For 10 sheets that contain selenium, we calculated the mean nearest-neighbour distance and band gap. The calculations used LDA and were carried out in GPAW 26.7.0.

| crystal | form | mean nearest-neighbour distance (Å) | band gap (eV) |
|---|---|---|---|
| WTeSe | parallel, Se over W | 2.573 | 1.0 |
| Zr4Te3SeS4 | single layer | 2.611 | 0.0 |
| NbSe2 | single layer | 2.567 | 0.0 |
| TiSe2 | turned 180°, Se over Se | 2.510 | 0.0 |
| Fe4Se3S | single layer | 2.171 | 0.0 |
| ZrPtTe2Se2 | single layer | 2.573 | 0.0 |
| TaSe2 | 5 layers | 2.567 | 0.0 |
| Nb2TeSe2S | single layer | 2.529 | 0.0 |
| ZrMoTe2Se2 | single layer | 2.617 | 0.0 |
| TaSnSe4 | single layer | 2.590 | 0.0 |

Of all the crystals here, ZrMoTe2Se2 has the largest mean nearest-neighbour distance, at 2.617 Å. Fe4Se3S has the smallest, at 2.171 Å. Knowing the mean nearest-neighbour distance of a crystal here says little about its band gap.